## Results for point defects in crystals that contain indium: distance to the site's neighbours, change in volume per atom and substitution energy

The following table gives the distance to the site's neighbours, change in volume per atom and substitution energy of 14 point defects in crystals that contain indium. Every value in it was calculated with MACE-MPA-0 in MACE 0.3.16.

| crystal | crystal structure | defect | mean distance to neighbours (Å) | change in volume (%) | substitution energy (eV) |
|---|---|---|---|---|---|
| Al3In2AsP4 | R3m | Sn-doped, cell of 40 atoms | 2.5545 | -0.139 | 0.6 |
| Ga2InAu2 | P6_3/mmc | Al-doped, cell of 30 atoms | 2.7422 | -1.594 | 0.0 |
| AlIn5As4P2 | Pmm2 | Sn-doped, cell of 24 atoms | 2.6606 | 0.105 | 0.7 |
| InAgSe2 | R-3m | Sn-doped, cell of 28 atoms | 2.8378 | 0.306 | 0.2 |
| Al2InP3 | Cm | Hf-doped, cell of 36 atoms | 2.5072 | -0.465 | -0.3 |
| ScGa2InN4 | Pm | C-doped, cell of 32 atoms | 2.0919 | 0.581 | 2.4 |
| Ga2InSb2As | I-4m2 | Cd-doped, cell of 30 atoms | 2.8086 | -0.242 | 0.2 |
| InIr3 | Cu3Au type | Zn-doped, cell of 32 atoms | 2.7389 | -1.052 | -0.2 |
| Sc2AlInN4 | Pmm2 | Cd-doped, cell of 32 atoms | 2.4051 | 3.556 | 3.0 |
| InSb | zinc blende | Hg-doped, cell of 32 atoms | 2.8376 | -0.128 | 0.4 |
| AlGa3In2Sb6 | P3m1 | S-doped, cell of 36 atoms | 2.5867 | -1.194 | -0.3 |
| InTe | rock salt | Pb-doped, cell of 32 atoms | 3.2253 | 0.876 | -0.1 |
| In4As2PN | Cm | Ge-doped, cell of 32 atoms | 2.6663 | 3.674 | -0.5 |
| Ga3InP4 | Amm2 | N-doped, cell of 32 atoms | 2.1198 | -2.903 | 1.4 |

Of the crystals in the table, Ge-doped In4As2PN has the largest change in volume per atom (3.674 %) and N-doped Ga3InP4 the smallest (-2.903 %). Here substitution energy and change in volume per atom do not follow each other in any obvious way. Splitting the table into the 3 crystals that contain nitrogen and the rest, I find mean values of change in volume per atom of 2.604 % and -0.585 %. The defects are neutral, and their energies are for atoms exchanged with the pure elements.